Calculated data: band gap and volume per atom of 14 crystals that contain bromine. Method: AM05. Program: SIESTA 5.4.2.

```
crystal                     band gap (eV)  volume per atom (Å³)
Mg6As2PBr3 (R32)                    0.578                  26.0
NaTiBrN (R3m)                       0.000                  16.0
CsBr (rock salt)                    4.548                  48.3
Cs2InCuBr6 (Fm-3m)                  0.000                  30.9
K2FeCuBr6 (P4/mmm)                  0.000                  27.6
NaBr (rock salt)                    4.243                  27.3
CsCdBr3 (cubic perovskite)          0.516                  34.4
CsLi3Br4 (Pm-3m)                    3.271                  32.2
LiBr (rock salt)                    4.960                  20.8
Cs3LiBr4 (Pm-3m)                    3.712                  44.2
Cs2InAuBr6 (Fm-3m)                  0.000                  33.2
Cu3AgBr4 (P-43m)                    0.841                  24.4
Sr4IBr7 (Cm)                        4.346                  39.5
BaSbBr (Fdd2)                       0.000                  38.4
```

The 3 crystals that contain lithium have a mean band gap of 3.981 eV. The others have a mean band gap of 1.370 eV. There is no clear link between band gap and volume per atom here.